## Table: formation energy, density and mean nearest-neighbour distance of crystals that contain lead

This table gives calculated values of the formation energy, density and mean nearest-neighbour distance for 8 crystals that contain lead. All calculations were carried out with MACE-MPA-0 in MACE 0.3.16.

\begin{tabular}{lrrrr}
\hline
crystal & structure & formation energy (eV/atom) & density (g/cm³) & mean nearest-neighbour distance (Å) \\
\hline
TlCuPb2O5 & P4/mmm & -0.8728 & 9.70 & 2.1927 \\
TiSnPb2O6 & P2\_1/c & -1.9907 & 8.53 & 2.1267 \\
SrHfSnPbO6 & P4/mmm & -2.5243 & 8.12 & 2.2285 \\
Ru2SnPbO6 & P4/mmm & -1.0068 & 8.12 & 2.1563 \\
CdPb3Te4 & C2/m & -0.3953 & 7.69 & 3.1631 \\
SnPb3Se4 & Pm-3m & -0.5372 & 7.41 & 3.0932 \\
Pb2SeS & P-4m2 & -0.3869 & 5.64 & 2.9061 \\
Si2Ge3Pb & Imm2 & 0.1551 & 5.44 & 2.4762 \\
\hline
\end{tabular}

If the crystals are compared in pairs, the one with the higher formation energy usually has the lower density. The trend does not hold everywhere. Compare TlCuPb2O5 and SrHfSnPbO6, with a formation energy of -0.8728 eV/atom and -2.5243 eV/atom respectively. Although TlCuPb2O5 has the higher formation energy, its density of 9.70 g/cm³ is higher than the 8.12 g/cm³ found for SrHfSnPbO6. Of the crystals in the table, Si2Ge3Pb has the highest formation energy (0.1551 eV/atom) and SrHfSnPbO6 the lowest formation energy (-2.5243 eV/atom). Of the crystals in the table, 4 contain oxygen. Their mean formation energy is -1.5987 eV/atom, whereas that of the rest is -0.2911 eV/atom.